For 10 crystals that contain tantalum, we calculated the volume per atom, density and net spin moment per atom with r2SCAN as implemented in the unnamed code.

```
crystal	volume per atom (Å³)	density (g/cm³)	net moment per atom (μB)
TaGaCu4O8 (I-4m2)	11.4	6.57	0.29
TaVO4 (Cmc2_1)	11.6	7.04	0.00
Ba2TiTaO6 (P4/mmm)	13.3	7.46	0.07
TaCrO4 (I4_1md)	10.9	7.56	0.50
Ti3Ta (Fm-3m)	17.4	7.74	0.35
Ta3MoO8 (Cm)	13.2	8.05	0.18
DyTaO4 (P2/c)	12.3	9.13	0.83
TaFePb2O6 (Fm-3m)	12.8	9.69	0.50
TaFePb2O6 (I4/m)	12.8	9.72	0.50
TaCo5 (C2/m)	11.8	11.20	1.12
```

Across the table, the net spin moment per atom spans from 0.00 μB for TaVO4 up to 1.12 μB for TaCo5. The net spin moment per atom mostly increases with the density, so a higher density usually means a larger net spin moment per atom. Ba2TiTaO6 and TaGaCu4O8 run against this tendency. Ba2TiTaO6 has the higher density of the two (7.46 g/cm³ against 6.57 g/cm³), yet its net spin moment per atom is smaller (0.07 μB against 0.29 μB).